**A look at defect formation energy and outward shift of the neighbours in point defects in crystals that contain ruthenium**

Calculations with PBEsol, run in VASP, supplied the defect formation energy and outward shift of the neighbours of the 11 point defects in crystals that contain ruthenium collected in the table below.

```
crystal   crystal structure                                                                        defect  defect formation energy (eV)  mean outward shift of neighbours (Å)
RuSi              CsCl type                                                  Si vacancy, cell of 31 atoms                           1.6                                 0.051
Ru4Si3Ge                 R3                                           Ge-on-Si antisite, cell of 32 atoms                           0.8                                 0.020
GaRu                 P4/mmm  Ru-on-Ga antisite, −1.5% biaxial strain in the (001) plane, cell of 32 atoms                           2.4                                 0.013
MnRu3              P6_3/mmc                                                  Mn vacancy, cell of 23 atoms                           2.9                                −0.001
IrRu                WC type                                           Ru-on-Ir antisite, cell of 36 atoms                          −0.1                                −0.011
Ir5Ru3                 Amm2                                    Ru vacancy (site 2 of 3), cell of 31 atoms                           1.9                                −0.015
Al4CuRu                I422                                                  Al vacancy, cell of 23 atoms                           1.8                                −0.024
IrRu5                   R32                                                  Ir vacancy, cell of 23 atoms                           3.3                                −0.029
AlGaRu2              P4/mmm                                                  Al vacancy, cell of 31 atoms                           4.4                                −0.050
TaRuSb         half-Heusler                                           Ta-on-Sb antisite, cell of 24 atoms                           2.3                                −0.091
Ru3Sb            Cu3Au type                                           Ru-on-Sb antisite, cell of 32 atoms                          −2.1                                −0.093
```

The Ru-on-Sb antisite in Ru3Sb has the smallest outward shift of the neighbours in the table (−0.093 Å), and the Si vacancy in RuSi the largest (0.051 Å). Knowing the outward shift of the neighbours of a crystal here says little about its defect formation energy, as the two do not follow each other in any clear way. Each defect is neutral, and its energy is given for atoms traded with the pure elements.